We have now completed r2SCAN calculations in VASP 6.6.1 for 8 films that contain boron, and the table below gives the resulting density of states near the Fermi level and work function for each of them. The structures used here were relaxed beforehand with PBE.

| crystal | crystal structure | film | DOS within 0.2 eV of the Fermi level (states/eV per atom) | work function (eV) |
|---|---|---|---|---|
| VB(001) | Cmcm | 7.4 Å | 0.373 | 4.0 |
| YNi2B2C(100) | I4/mmm | 7.1 Å | 0.453 | 4.1 |
| V2WB3(001) | – | 9 Å, W at the surface | 0.522 | 4.3 |
| MgB2(11-20) | P6/mmm | 4.6 Å | 0.458 | 4.3 |
| Ta2V3B10(11-20) | – | 8 Å, Ta at the surface | 0.235 | 4.5 |
| Co2MoB4(100) | Immm | 7.6 Å | 0.484 | 5.2 |
| V2NiB3(001) | – | 9 Å, Ni at the surface | 0.499 | 5.3 |
| YB12(001) | Fm-3m | 11.2 Å | 0.162 | 5.3 |

Of all the entries, V2WB3(001) shows the highest density of states near the Fermi level, namely 0.522 states/eV per atom, and YB12(001) the lowest, namely 0.162 states/eV per atom. Within this set, the density of states near the Fermi level does not follow the work function in any recognisable way.